### Formation energies for a set of crystals that contain gold

For 12 crystals that contain gold, the table gives formation energies. The values come from PBEsol calculations that I run in Quantum ESPRESSO 7.5. The mean atomic mass is taken from the formula, not from the calculations.

| crystal | structure | mean atomic mass (u) | formation energy (eV/atom) |
|---|---|---|---|
| Zr2AuSe4 | spinel | 99 | -1.0123 |
| Na6AgAuO2 | Fm-3m | 47 | -0.6893 |
| TiAuPd | Cmme | 117 | -0.5984 |
| Zr3Au4Pb2 | P-62m | 164 | -0.2966 |
| GaAuTeSe | Cc | 118 | -0.2136 |
| TlAuO | Cmme | 139 | -0.2075 |
| Zr3Cu3AuPb2 | P-62m | 120 | -0.2051 |
| CuAuO | Cmme | 92 | -0.1335 |
| Au3Pd2Si3Sb2 | P2/m | 113 | -0.0633 |
| AuPt | R-3m | 196 | 0.0263 |
| MnCoNi5Au | Pmmm | 76 | 0.0403 |
| AuO2 | Fd-3m | 76 | 0.2535 |

The formation energy ranges from -1.0123 eV/atom for Zr2AuSe4 up to 0.2535 eV/atom for AuO2. I see no clear relation between the formation energy and the mean atomic mass in this table. The mean formation energy is -0.5047 eV/atom among the crystals that contain zirconium (there are 3) and -0.1762 eV/atom among the others.